## Table of lattice parameter a, density and formation energy: crystals of space group I4/m that contain nitrogen

Calculated with PBEsol in VASP, the lattice parameter a, density and formation energy of 15 crystals of space group I4/m that contain nitrogen are collected in the table below. No calculation enters the mean atomic mass, which the formula alone fixes.

```
crystal  a (Å)  mean atomic mass (u)  density (g/cm³)  formation energy (eV/atom)
V4N5     6.341                  30.4              5.7                       −1.14
V4CrN5   6.444                  32.6              6.4                       −1.07
YAl4N5   6.629                  26.7              4.6                       −1.29
HfTi4N5  6.760                  44.0              7.5                       −1.94
ZrTi4N5  6.772                  35.3              5.9                       −1.91
Nb4N5    6.821                  49.1              7.4                       −1.28
VW4N5    6.854                  85.6             14.3                       −0.30
Nb4VN5   6.860                  49.3              8.1                       −1.20
Ta4VN5   6.872                  84.5             13.8                       −1.11
Nb4CN4   6.945                  48.9              7.2                       −1.03
TaNb4N5  6.961                  62.3              9.8                       −1.22
Zr4CrN5  7.076                  48.7              7.2                       −1.63
ZrHf4N5  7.119                  87.5             12.7                       −1.98
Zr4HfN5  7.185                  61.3              8.7                       −1.98
YIn4N5   7.372                  61.8              7.9                       −0.28
```

YIn4N5 has the largest lattice parameter a, 7.372 Å, while V4N5 has the smallest, 6.341 Å. In most pairs, the crystal with the higher mean atomic mass also has the larger lattice parameter a. Compare VW4N5 with Zr4CrN5: the mean atomic mass is 85.6 u against 48.7 u, while the lattice parameter a is 6.854 Å against 7.076 Å, so VW4N5 has the smaller lattice parameter a despite the higher mean atomic mass. Likewise, the mean atomic mass of Ta4VN5 is higher than that of Zr4HfN5, 84.5 u against 61.3 u, yet the lattice parameter a of Ta4VN5 is smaller, 6.872 Å against 7.185 Å. Split by whether they contain vanadium, the crystals differ in mean lattice parameter a: 6.674 Å for those 5, 6.964 Å for the others.